## Table of formation energy, mean nearest-neighbour distance and density, crystals of three elements

The table below lists the formation energy, mean nearest-neighbour distance and density of 9 crystals of three elements, calculated with PET-MAD-S 1.6 in UPET 0.3.1. The mean atomic mass listed in the table is not a calculated result. It follows directly from the chemical formula.

\begin{tabular}{lrrrrr}
\hline
crystal & structure & mean atomic mass (u) & formation energy (eV/atom) & mean nearest-neighbour distance (Å) & density (g/cm³) \\
\hline
Mg6SeS5 & P3m1 & 32.1 & -1.637 & 2.46 & 2.3 \\
Na3YCl6 & R-3 & 37.1 & -2.321 & 2.68 & 2.3 \\
Ca2Si3C & R32 & 29.4 & -0.164 & 2.28 & 2.8 \\
NaPN2 & I-42d & 20.5 & -0.837 & 1.83 & 3.2 \\
Cd4HgS5 & P3m1 & 81.1 & -0.712 & 2.55 & 5.3 \\
CdPbS2 & R-3m & 95.9 & -0.718 & 2.81 & 6.8 \\
Pb7Se5S2 & Immm & 136.4 & -0.687 & 3.04 & 7.9 \\
ZrRu3N4 & C2/m & 56.3 & -0.128 & 2.14 & 9.2 \\
NbPtMo2 & P4/mmm & 120.0 & -0.145 & 2.71 & 12.4 \\
\hline
\end{tabular}

There is a general tendency for the mean nearest-neighbour distance to be larger in crystals whose mean atomic mass is higher. The tendency does not hold for ZrRu3N4 and Mg6SeS5. Although the mean atomic mass of ZrRu3N4 is higher (56.3 u, compared with 32.1 u), its mean nearest-neighbour distance of 2.14 Å is smaller than the 2.46 Å of Mg6SeS5. Pb7Se5S2 shows the largest mean nearest-neighbour distance, 3.04 Å, whereas NaPN2 shows the smallest, 1.83 Å.